### Table of volume per atom, formation energy and density for crystals that contain selenium

The following table contains the volume per atom, formation energy and density of 17 crystals that contain selenium. These values were obtained by calculation with MACE-MPA-0, run in MACE.

```
crystal         structure  volume per atom (Å³)  formation energy (eV/atom)  density (g/cm³)
Ca5MgSe6               Cm                34.560                      -1.679              2.8
Mg4Se3S                Cc                26.215                      -1.297              2.9
ZnH2SeO5             C2/c                11.449                      -1.145              3.6
NaLiV2Se4            P2/m                20.433                      -0.867              4.5
Ti2GaCuSe6         P4/mmm                23.759                      -0.263              4.9
ZnIn2Se4            I-42m                28.843                      -0.612              5.0
GaSe               I4/mcm                24.307                      -0.452              5.1
InCuSeS        I2_12_12_1                23.601                      -0.469              5.1
Cd5PbSe6             P3m1                31.828                      -0.591              5.4
Cr2CdSe4           spinel                23.162                      -0.566              5.5
Cr2TeSe             P-6m2                21.348                      -0.150              6.0
NiSe          zinc blende                18.682                      -0.218              6.1
Ga4Tl4Te6SeS         Amm2                31.557                      -0.441              6.5
HfSnSe4             P-4m2                25.658                      -0.618              6.6
Hg6PbSe7              R3m                32.395                      -0.236              7.2
Ta4FeTe4Se4         F-43m                24.933                      -0.521              8.2
NiPtSe2             P-3m1                17.614                      -0.156              9.7
```

No crystal in the table exceeded Cr2TeSe in formation energy (-0.150 eV/atom), and none fell below Ca5MgSe6 (-1.679 eV/atom). On the whole, where the density was higher, the formation energy was higher too. One exception was HfSnSe4, whose density of 6.6 g/cm³ was higher than the 4.9 g/cm³ of Ti2GaCuSe6, while its formation energy, -0.618 eV/atom, was lower than that of Ti2GaCuSe6, -0.263 eV/atom.